Selected films with (010) faces that contain oxygen: calculated mean nearest-neighbour distance, surface energy, ionisation energy and electron affinity

The table lists the mean nearest-neighbour distance, surface energy, ionisation energy and electron affinity of 7 films with (010) faces that contain oxygen, calculated with PBEsol in the unnamed code.

\begin{tabular}{lrrrrrr}
\hline
crystal & crystal structure & film & mean nearest-neighbour distance (Å) & surface energy (J/m²) & ionisation energy (eV) & electron affinity (eV) \\
\hline
Na2GaCoO4(010) & C2/m & 5.9 Å & 1.9711 & 1.486 & 3.52 & 3.40 \\
ZrGeO4(010) & Cmmm & 13.4 Å & 1.9287 & 1.070 & 7.39 & 6.13 \\
Ta2O5(010) & Pmmn & 19.5 Å & 1.9162 & 0.748 & 5.64 & 4.63 \\
Li2O(010) & Pnma & 4.6 Å & 1.8183 & 0.846 & 3.83 & 1.35 \\
ScAl2InO6(010) & P2\_1/c & 7.7 Å & 1.8052 & 1.207 & 6.31 & 3.93 \\
Al2SiGeO7(010) & Cm & 11.8 Å & 1.7144 & 1.745 & 7.13 & 4.21 \\
Si2N2O(010) & Cmc2\_1 & 8.3 Å & 1.6476 & 2.171 & 6.58 & 3.57 \\
\hline
\end{tabular}

Crystals with a higher ionisation energy tend to have a larger electron affinity. Counter to this, Si2N2O(010) combines a higher ionisation energy than Ta2O5(010) (6.58 eV against 5.64 eV) with a smaller electron affinity (3.57 eV against 4.63 eV). Extremes of ionisation energy: maximum 7.39 eV (ZrGeO4(010)), minimum 3.52 eV (Na2GaCoO4(010)).